**Table of minimum optical phonon frequency and volume per atom for crystals of space group Fmmm**

We calculate the minimum optical phonon frequency and volume per atom of 11 crystals of space group Fmmm with PET-OMAD-S in UPET 0.3.1, and the table below gives the results.

```
crystal,min. optical phonon at Γ (cm⁻¹),volume per atom (Å³)
GeSn,43,22.795
ZrTa2,47,18.814
Ta3W2,50,16.817
Nb2Mo,123,16.730
Ta2WMo2,65,16.271
ZrMoSi,137,16.087
HfMoSi,115,15.879
W2Mo3,85,15.490
AgRe2,-62,15.423
Al3W2,16,15.226
TiMoSi,161,14.516
```

The minimum optical phonon frequency does not follow the volume per atom in any clear way in this set. TiMoSi gives the smallest volume per atom we find in this table, 14.516 Å³, while GeSn gives the largest volume per atom, 22.795 Å³.

We list imaginary phonon frequencies as negative numbers in the table. Where one appears, the structure is not stable in this form.